**A table of crystals that contain aluminium with their phonon-limited electron mobility at 300 K, lattice thermal conductivity at 300 K and phonon-limited hole mobility at 300 K**

Let us work through a set of 7 crystals that contain aluminium. Their phonon-limited electron mobility at 300 K, lattice thermal conductivity at 300 K and phonon-limited hole mobility at 300 K were calculated with VASP at the r2SCAN level and are listed below. For the mobility, the bands were fitted to HSE06 in VASP, and the electron–phonon couplings come from a GGA in Quantum ESPRESSO.

```
crystal   structure  electron mobility at 300 K (cm²/(V s))  lattice thermal conductivity at 300 K (W/(m K))  hole mobility at 300 K (cm²/(V s))
Al2CO         P-4m2                                  518.39                                             54.2                               61.61
AlN       rock salt                                  807.89                                             81.3                               70.22
AlIn2Sb3       P3m1                                15965.81                                             13.7                              902.02
AlN        P4_2/mnm                                 1079.55                                            247.5                               69.67
AlIn2As3       P3m1                                 6565.67                                             19.5                              399.96
AlN        wurtzite                                  841.50                                            336.1                               72.69
AlAs       P4_2/mnm                                  642.65                                             34.0                              168.66
```

Of all the crystals listed, AlN (wurtzite) has the highest lattice thermal conductivity at 300 K, 336.1 W/(m K), while AlIn2Sb3 has the lowest, 13.7 W/(m K). Comparing the columns, crystals with a higher phonon-limited hole mobility at 300 K mostly have a lower lattice thermal conductivity at 300 K. A departure from this is found for AlN (wurtzite) and Al2CO. Although the phonon-limited hole mobility at 300 K of AlN (wurtzite) is higher (72.69 cm²/(V s) versus 61.61 cm²/(V s)), its lattice thermal conductivity at 300 K is higher (336.1 W/(m K) versus 54.2 W/(m K)). The mean lattice thermal conductivity at 300 K is 221.6 W/(m K) for the 3 crystals that contain nitrogen and 30.4 W/(m K) for those that do not. The phonon-limited hole mobility at 300 K alone does not settle the lattice thermal conductivity at 300 K. For AlN (rock salt) and AlN (P4_2/mnm), the phonon-limited hole mobility at 300 K is 70.22 cm²/(V s) and 69.67 cm²/(V s), nearly equal, but the lattice thermal conductivity at 300 K is 81.3 W/(m K) and 247.5 W/(m K).